**Films with (110) faces: electron affinity, band gap and ionisation energy**

Using GPAW and the SCAN method, we computed the electron affinity, band gap and ionisation energy for 9 films with (110) faces, and the table gathers them in one place. These calculations start from structures that had already been relaxed, using PBE rather than the method applied here.

```
crystal	crystal structure	film	electron affinity (eV)	band gap (eV)	ionisation energy (eV)
In3SbAs2(110)	–	13 Å, Sb at the surface	4.3	0.4	4.66
GaAs(110)	zinc blende	6.1 Å	4.7	0.5	5.23
BP(110)	zinc blende	6.4 Å	5.1	0.9	6.03
AlAs(110)	zinc blende	10.1 Å	4.5	1.1	5.60
InP(110)	zinc blende	10.5 Å	4.1	1.3	5.42
Si(110)	diamond	9.7 Å, H-capped	3.6	1.3	4.94
LiInTe2(110)	I-42d	11.5 Å	3.9	1.9	5.86
LiAgF2(110)	Pmn2_1	8.5 Å	4.7	2.0	6.71
BaPbCl4(110)	–	10 Å, Pb at the surface	3.3	3.9	7.17
```

The largest band gap belongs to BaPbCl4(110) (3.9 eV), while In3SbAs2(110) has the smallest (0.4 eV). The ionisation energy and the band gap are broadly linked, in that crystals with a higher ionisation energy mostly show a larger band gap. Compare BP(110) and InP(110): the ionisation energy is higher for BP(110) (6.03 eV, against 5.42 eV), while the band gap is smaller (0.9 eV, against 1.3 eV). The 3 crystals that contain arsenic have a mean band gap of 0.7 eV, while the rest average 1.9 eV.